### Computed density of states near the Fermi level and work function of films with (11-20) faces

We calculate the density of states near the Fermi level and work function of 20 films with (11-20) faces with r2SCAN, using GPAW 26.7.0, and collect the results below.

| crystal | crystal structure | film | DOS within 0.2 eV of the Fermi level (states/eV per atom) | work function (eV) |
|---|---|---|---|---|
| Ba2N(11-20) | R-3m | 11.8 Å | 0.37 | 2.11 |
| SrAlSi(11-20) | P-6m2 | 10.6 Å | 0.40 | 3.68 |
| NbS(11-20) | WC type | 4.9 Å | 0.18 | 3.94 |
| TaSiC2(11-20) | R3m | 9.6 Å | 0.23 | 3.99 |
| MoN(11-20) | WC type | 4.3 Å | 0.76 | 4.04 |
| NbSiC2(11-20) | R3m | 4.8 Å | 0.23 | 4.22 |
| TaMoC2(11-20) | P-6m2 | 4.4 Å | 0.57 | 4.23 |
| HfBe2(11-20) | P6/mmm | 9.4 Å | 0.89 | 4.30 |
| MgReN2(11-20) | P6_3/mmc | 7.2 Å | 0.51 | 4.32 |
| VSi2(11-20) | P6_222 | 5.3 Å | 0.65 | 4.36 |
| In3Pd2(11-20) | P-3m1 | 9.1 Å | 0.38 | 4.41 |
| TiCrC2(11-20) | R-3m | 8.8 Å | 0.43 | 4.42 |
| WN(11-20) | WC type | 7.1 Å | 0.50 | 4.53 |
| TaN(11-20) | WC type | 13.2 Å | 0.36 | 4.58 |
| CdSnAs2(11-20) | R-3m | 8.0 Å | 0.42 | 4.79 |
| LiMoC2(11-20) | R-3m | 7.7 Å | 0.21 | 4.80 |
| Al3NiPt(11-20) | P3m1 | 8.2 Å | 0.34 | 4.83 |
| NiTeSe(11-20) | P3m1 | 5.6 Å | 0.72 | 4.83 |
| PtRu(11-20) | WC type | 6.8 Å | 1.43 | 4.98 |
| BaRu2O6(11-20) | P-31m | 7.9 Å | 0.41 | 5.05 |

These results do not tie the work function to the density of states near the Fermi level in any consistent way.